The table lists the work function and density of states near the Fermi level of 10 films that contain iridium, as calculated at the PBE level with SIESTA 5.4.2.

| crystal | crystal structure | film | work function (eV) | DOS within 0.2 eV of the Fermi level (states/eV per atom) |
|---|---|---|---|---|
| NiIrSi2(110) | Pmc2_1 | 8.7 Å | 4.60 | 0.493 |
| Al2CoIr(110) | – | 8 Å, Al at the surface | 4.76 | 0.646 |
| NiIrGe2(100) | Pmn2_1 | 7.3 Å | 4.49 | 0.647 |
| PtIrO4(010) | Cmmm | 6.5 Å | 6.33 | 0.662 |
| Ir4Ru2P3(111) | – | 10 Å, Ru at the surface | 4.20 | 0.814 |
| RhIrO4(100) | Cmmm | 6.4 Å | 6.08 | 0.862 |
| Co3Ir(0001) | P6_3/mmc | 8.2 Å | 4.76 | 1.260 |
| CoNiCuIr(110) | Pmm2 | 6.4 Å | 4.91 | 1.395 |
| NiIrRu2Ge2(001) | P-4m2 | 18.7 Å | 4.40 | 1.431 |
| PtIr(111) | – | 9 Å, Ir at the surface | 5.35 | 1.984 |

The work function ranges from 4.20 eV for Ir4Ru2P3(111) to 6.33 eV for PtIrO4(010). The density of states near the Fermi level and the work function appear to be unrelated within this set. When the crystals are divided according to whether they contain nickel, mean work functions of 4.60 eV (for the 4 that do) and 5.25 eV (for the others) are found.